# Crystals of space group Pa-3, density and transverse speed of sound

The table lists the density and transverse speed of sound of 6 crystals of space group Pa-3, calculated with PBEsol in SIESTA.

```
crystal  density (g/cm³)  transverse speed of sound (km/s)
TiO2                 4.6                             4.775
NiP2                 5.0                             4.597
SnO2                 7.3                             3.685
HfO2                10.3                             3.214
PtAs2               10.5                             2.819
PtBi2               13.1                             1.536
```

The highest transverse speed of sound belongs to TiO2 (4.775 km/s), the lowest transverse speed of sound to PtBi2 (1.536 km/s). Without exception, the crystal ranked highest in the density is ranked lowest in the transverse speed of sound, and so on down the list.